Work function, surface energy and density of states near the Fermi level of films that contain aluminium

The table below lists the work function, surface energy and density of states near the Fermi level of 19 films that contain aluminium, all calculated with PBEsol in GPAW 26.7.0.

```
crystal        crystal structure    film  work function (eV)  surface energy (J/m²)  DOS within 0.2 eV of the Fermi level (states/eV per atom)
Al2CoIr(110)             Heusler   4.1 Å                 4.9                  2.413                                                        1.2
TaNbAl6(010)                C2/m   9.6 Å                 4.4                  2.175                                                        0.4
AlFe(110)              CsCl type   4.0 Å                 4.5                  2.021                                                        1.0
Mn2AlCu(110)                Pmmm   6.4 Å                 4.7                  1.917                                                        0.9
NbAl(010)                   Cmmm  19.3 Å                 4.2                  1.913                                                        0.5
Al2Co(11-20)               P-3m1   5.5 Å                 4.3                  1.791                                                        0.9
Al5Ni4Pt(110)             P4/mmm   6.1 Å                 4.8                  1.674                                                        0.5
AlWN2(11-20)                P3m1   8.9 Å                 3.7                  1.468                                                        0.3
Al3Ni(010)                  C2/m   5.6 Å                 4.4                  1.398                                                        0.6
MgSc2Al(110)             Heusler   9.7 Å                 4.1                  1.389                                                        1.0
AlCuAg2(100)               I-4m2   7.7 Å                 4.4                  1.377                                                        0.4
AlPt(110)              CsCl type   4.3 Å                 5.0                  1.348                                                        0.6
Al2CuPt(100)                P2_1   4.7 Å                 4.6                  1.261                                                        0.3
Al5Ni2(100)                 C2/m   8.9 Å                 4.1                  1.209                                                        0.4
Al2CuAg(110)                P4mm   7.9 Å                 4.4                  1.189                                                        0.4
AlGaAu(110)         half-Heusler  10.6 Å                 4.6                  1.131                                                        0.3
AlAg(11-20)              WC type   7.3 Å                 4.2                  1.029                                                        0.3
Al5NiAg2(110)               Pmm2  11.6 Å                 4.3                  0.801                                                        0.4
Li9Al4(001)                 C2/m   5.2 Å                 2.9                  0.623                                                        0.3
```

There is a general tendency for the density of states near the Fermi level to be higher in crystals whose surface energy is higher. Counterexample: TaNbAl6(010), surface energy 2.175 J/m², density of states near the Fermi level 0.4 states/eV per atom, against MgSc2Al(110), surface energy 1.389 J/m², density of states near the Fermi level 1.0 states/eV per atom. The surface energy is higher for TaNbAl6(010), the density of states near the Fermi level lower.